The table below lists the minimum optical phonon frequency, minimum direct gap, volume per atom and formation energy of 10 crystals of three elements, calculated with PBE in VASP.

```
crystal,structure,min. optical phonon at Γ (cm⁻¹),minimum direct gap (eV),volume per atom (Å³),formation energy (eV/atom)
NaYSe2,R-3m,113,2.78,26.0,-1.72
HfPbO4,P-4m2,68,0.62,12.5,-2.14
Pb2SbCl,P3m1,38,0.71,37.7,-0.40
Na2CO3,C2/m,-82,3.89,12.0,-1.76
SrCu2O2,I4_1/amd,56,1.78,15.2,-1.39
VAlO4,Cmmm,-395,0.22,9.5,-2.52
Sr4Sb2O,I4/mmm,-45,1.11,31.1,-1.58
LaAlO3,cubic perovskite,135,3.62,11.1,-3.31
Al4InSb5,R3m,31,0.64,31.4,-0.14
GaSbO4,P3_121,27,2.19,16.5,-1.40
```

The minimum optical phonon frequency ranged from -395 cm⁻¹ for VAlO4 to 135 cm⁻¹ for LaAlO3. In this table, the minimum optical phonon frequency and the minimum direct gap showed no clear relation to each other.

A negative entry in the phonon table marked an imaginary frequency, and such an entry showed that the structure was not stable in this form.